**Calculated volume per atom and band gap of crystals that contain arsenic**

The following table summarises volume per atom and band gap for 11 crystals that contain arsenic. The values were computed in the unnamed plane-wave code at the r2SCAN level. The mean atomic mass is not a result of the calculations but follows from the formula.

```
crystal	structure	mean atomic mass (u)	volume per atom (Å³)	band gap (eV)
In3SbAsN	P3m1	92.52	25.782	0.00
GaIn3As4	P3m1	89.23	27.093	0.00
Ga7BAs8	Pm	68.64	21.423	0.79
BaMg2As2	P-3m1	67.16	27.026	1.44
Ga3AlAs4	P3m1	66.98	22.788	1.10
Ga3InAs2P2	Fmm2	66.97	22.760	1.14
Al2GaSbAsP	P1	58.56	23.910	1.47
V3As	Pm-3n	56.94	13.023	0.00
TaAsO4	Pnna	53.31	13.315	3.35
Al2GaB3As6	P3m1	50.47	18.157	0.42
Al3InAsP3	Cm	45.45	22.266	1.80
```

On the whole, the volume per atom is larger where the mean atomic mass is higher, although the tendency is not strict. An exception is seen for Ga7BAs8 and Al2GaSbAsP: Ga7BAs8 has the higher mean atomic mass of the two (68.64 u against 58.56 u), yet its volume per atom is smaller (21.423 Å³ against 23.910 Å³). Averaged over the 4 crystals that contain indium, the volume per atom is 24.475 Å³. For the remaining crystals the average is 19.949 Å³.